The table below lists the distance to the site's neighbours and substitution energy of 10 point defects in crystals that contain oxygen, calculated with PBEsol in the unnamed plane-wave code.

```
crystal    crystal structure                             defect  mean distance to neighbours (Å)  substitution energy (eV)
Sr3SnO                 Pm-3m          P-doped, cell of 35 atoms                           3.5657                     0.400
BaCaTi2O6               Amm2         Cs-doped, cell of 40 atoms                           2.9072                     5.417
SrMoO4                I4_1/a          K-doped, cell of 48 atoms                           2.6855                     5.432
SiO2                      P1         Se-doped, cell of 60 atoms                           2.2402                     4.288
MgTi2O5                 Cmcm         In-doped, cell of 48 atoms                           2.1404                     3.807
ZnAl2O4               spinel         As-doped, cell of 28 atoms                           2.1218                     4.695
Ba3ZnN2O              P4/mmm          P-doped, cell of 28 atoms                           2.1072                    -0.198
GeNi2O4               spinel          P-doped, cell of 56 atoms                           2.0828                     3.638
ZnH2O2                     –  Al-doped, sheet, cell of 45 atoms                           1.9172                    -3.025
GeSnO4                    Pc         Al-doped, cell of 24 atoms                           1.7497                    -0.589
```

On the whole, the substitution energy tends to be higher where the distance to the site's neighbours is larger. P-doped Sr3SnO and As-doped ZnAl2O4 go against this. The distance to the site's neighbours of P-doped Sr3SnO is larger (3.5657 Å against 2.1218 Å), but its substitution energy is lower than that of As-doped ZnAl2O4 (0.400 eV against 4.695 eV). With distances to the site's neighbours of 2.1072 Å and 2.0828 Å, P-doped Ba3ZnN2O and P-doped GeNi2O4 hardly differ in this respect. In substitution energy, though, they are clearly apart: -0.198 eV for P-doped Ba3ZnN2O and 3.638 eV for P-doped GeNi2O4.